Band gap and ionisation energy for a set of films that contain indium

For 15 films that contain indium, the band gap and ionisation energy were calculated with PBE+D3(BJ) in GPAW 26.7.0, and the results are collected in the table. The crystal structures had been relaxed with PBE before these calculations.

```
crystal           crystal structure                    film  band gap (eV)  ionisation energy (eV)
InP(10-10)                 wurtzite                   3.6 Å            1.9                   5.258
AlInP2(11-20)                   R3m                   8.1 Å            1.5                   5.546
AlIn2As2P(010)                   Cm                   8.4 Å            1.3                   5.201
GaIn2P3(100)                  I-4m2                   8.2 Å            1.2                   5.217
AlGaInAs3(11-20)               P3m1                   8.3 Å            1.2                   5.092
In2AsP(110)                   I-42d                   8.6 Å            1.0                   5.077
GaInSbP(11-20)                 P3m1                   8.5 Å            1.0                   4.714
Ga2InSb2P(11-20)               P3m1                   8.7 Å            0.9                   4.649
In3SbAsP(11-20)                P3m1                   8.9 Å            0.8                   4.860
Ga3In2P5(100)                  Imm2                   6.0 Å            0.7                   5.387
In2SbAs(110)                      –  9 Å, As at the surface            0.7                   4.616
In3As2P(11-20)                 P3m1                   6.5 Å            0.6                   4.943
InN(110)                zinc blende                  10.7 Å            0.4                   5.192
InSb(110)               zinc blende                  18.8 Å            0.3                   4.504
GaInAsN(11-20)                  R3m                   7.4 Å            0.2                   4.482
```

On the whole, the band gap and the ionisation energy rise together: where the band gap is larger, the ionisation energy is mostly higher too. AlGaInAs3(11-20) and Ga3In2P5(100) go against this tendency. The band gap of AlGaInAs3(11-20) is larger (1.2 eV against 0.7 eV), while its ionisation energy is lower: 5.092 eV against 5.387 eV.

GaInSbP(11-20) and InN(110) also go against the trend. GaInSbP(11-20) has the larger band gap of the two, 1.0 eV against 0.4 eV, and still its ionisation energy is lower, with 4.714 eV for GaInSbP(11-20) and 5.192 eV for InN(110). Among these crystals, the band gap is largest for InP(10-10) and smallest for GaInAsN(11-20), at 1.9 eV and 0.2 eV respectively.